## Results for crystals that contain silver: formation energy, mean nearest-neighbour distance and density of states near the Fermi level

This table collects formation energy, mean nearest-neighbour distance and density of states near the Fermi level for 14 crystals that contain silver, all obtained from LDA calculations in SIESTA.

```
crystal                    formation energy (eV/atom)  mean nearest-neighbour distance (Å)  DOS within 0.2 eV of the Fermi level (states/eV per atom)
RbAgF3 (cubic perovskite)                       −2.15                               2.3123                                                       0.26
Sc3AgN (Pm-3m)                                  −1.21                               2.3483                                                       1.41
Al4Ni2AgIr (P4/mmm)                             −0.57                               2.5406                                                       0.42
AgO (P4_2/mmc)                                  −0.32                               2.1009                                                       0.43
InAgSe2 (R3m)                                   −0.26                               2.5688                                                       0.18
AlAg (R-3m)                                     −0.10                               2.7460                                                       0.31
InAg6Au (P4/mmm)                                −0.05                               2.8490                                                       0.26
Ag3Sn (Pmmn)                                    −0.04                               2.8827                                                       0.27
TiAg (P-3m1)                                     0.02                               2.7792                                                       0.85
In2AgBi2 (I4mm)                                  0.07                               3.1176                                                       0.51
CuAg2Sn (P3m1)                                   0.21                               2.7028                                                       0.33
Nb2CuAg (P4mm)                                   0.23                               2.7005                                                       0.89
AgMo (P4/nmm)                                    0.41                               2.6535                                                       0.75
AgPbB (P6_3/mmc)                                 1.16                               2.5443                                                       0.20
```

The formation energy does not follow the density of states near the Fermi level in any clear way here. The density of states near the Fermi level ranges from 0.18 states/eV per atom for InAgSe2 to 1.41 states/eV per atom for Sc3AgN.